## Calculated effective hole mass and band gap for crystals of space group Cm

The table lists 10 crystals of space group Cm together with their effective hole mass and band gap, as calculated with PBE in the unnamed plane-wave code. The mean atomic mass is given by the formula of each crystal and is not an output of the calculations.

| crystal | hole mass (mₑ) | band gap (eV) | mean atomic mass (u) |
|---|---|---|---|
| Mg6Al3GaO12 | 2.389 | 3.3 | 22 |
| ScAl3Ga2N6 | 1.578 | 2.9 | 29 |
| Si10GeC | 0.239 | 0.3 | 30 |
| YAlGaN3 | 1.252 | 2.4 | 38 |
| Ca2ZnCdO4 | 1.020 | 1.6 | 40 |
| Sc2Ga2InN5 | 0.501 | 1.7 | 41 |
| AlGa2In3N6 | 0.242 | 0.6 | 50 |
| Y2TaSbO8 | 2.278 | 3.3 | 51 |
| GaIn5P6 | 0.115 | 0.5 | 69 |
| HfPbO3 | 0.859 | 1.6 | 87 |

The mean band gap is 0.9 eV among the 3 crystals that contain indium and 2.2 eV among those that don't. On the whole, the band gap follows the effective hole mass upward, although some crystals may not fit the trend. Compare Ca2ZnCdO4 with Sc2Ga2InN5. The effective hole mass is larger for Ca2ZnCdO4 (1.020 mₑ against 0.501 mₑ), but the band gap of Ca2ZnCdO4 is smaller (1.6 eV against 1.7 eV).